Here we turn to 7 crystals that contain nitrogen. Their static permittivity, refractive index and mean nearest-neighbour distance, as listed in the table, come from calculations with PBE performed in the unnamed code.

```json
[
  {"crystal": "BN (wurtzite)", "static relative permittivity": 7, "long-wavelength refractive index": 2.2, "mean nearest-neighbour distance (Å)": 1.57},
  {"crystal": "AlN (zinc blende)", "static relative permittivity": 9, "long-wavelength refractive index": 2.2, "mean nearest-neighbour distance (Å)": 1.91},
  {"crystal": "AlGa4N5 (I-4m2)", "static relative permittivity": 10, "long-wavelength refractive index": 2.4, "mean nearest-neighbour distance (Å)": 1.95},
  {"crystal": "ZnGeN2 (Pna2_1)", "static relative permittivity": 11, "long-wavelength refractive index": 2.5, "mean nearest-neighbour distance (Å)": 1.92},
  {"crystal": "Ga3PN2 (Cmc2_1)", "static relative permittivity": 13, "long-wavelength refractive index": 2.9, "mean nearest-neighbour distance (Å)": 2.05},
  {"crystal": "YAlInN3 (P-3m1)", "static relative permittivity": 60, "long-wavelength refractive index": 2.9, "mean nearest-neighbour distance (Å)": 2.26},
  {"crystal": "ScInN2 (Fd-3m)", "static relative permittivity": 51, "long-wavelength refractive index": 3.1, "mean nearest-neighbour distance (Å)": 2.29}
]
```

Of the crystals listed, ScInN2 has the largest mean nearest-neighbour distance, at 2.29 Å, and BN the smallest, at 1.57 Å. Broadly speaking, refractive index and mean nearest-neighbour distance move together: the crystals whose refractive index is higher mostly show a larger mean nearest-neighbour distance. Counter to this trend, the refractive index of ZnGeN2 (2.5) is higher than that of AlGa4N5 (2.4), and yet the mean nearest-neighbour distance of ZnGeN2 (1.92 Å) is smaller than that of AlGa4N5 (1.95 Å).